Listed here are band gap and lattice parameter a for 7 crystals of space group P3m1 that contain carbon. The values were obtained from calculations with RPBE in GPAW 26.7.0. No calculation is involved in the mean atomic mass, which is fixed by the formula.

```json
[
  {"crystal": "Si4GeC", "mean atomic mass (u)": 32.83, "band gap (eV)": 0.00, "a (Å)": 3.6805},
  {"crystal": "Si5C", "mean atomic mass (u)": 25.41, "band gap (eV)": 0.00, "a (Å)": 3.6413},
  {"crystal": "HfSiC2", "mean atomic mass (u)": 57.65, "band gap (eV)": 0.95, "a (Å)": 3.3606},
  {"crystal": "TiSiC2", "mean atomic mass (u)": 24.99, "band gap (eV)": 1.12, "a (Å)": 3.2699},
  {"crystal": "TaSiC2", "mean atomic mass (u)": 58.26, "band gap (eV)": 0.00, "a (Å)": 3.2547},
  {"crystal": "SiC", "mean atomic mass (u)": 20.05, "band gap (eV)": 1.76, "a (Å)": 3.1151},
  {"crystal": "SiC3", "mean atomic mass (u)": 16.03, "band gap (eV)": 1.34, "a (Å)": 2.8452}
]
```

In general, the lattice parameter a is smaller where the band gap is larger. Not all crystals follow this pattern. For HfSiC2, the band gap is 0.95 eV and thus larger than the 0.00 eV of TaSiC2, while the lattice parameter a of HfSiC2 (3.3606 Å) is larger than that of TaSiC2 (3.2547 Å). Of the listed crystals, Si4GeC has the largest lattice parameter a, at 3.6805 Å, and SiC3 the smallest, at 2.8452 Å.

Measured band gaps are usually larger than those calculated with RPBE.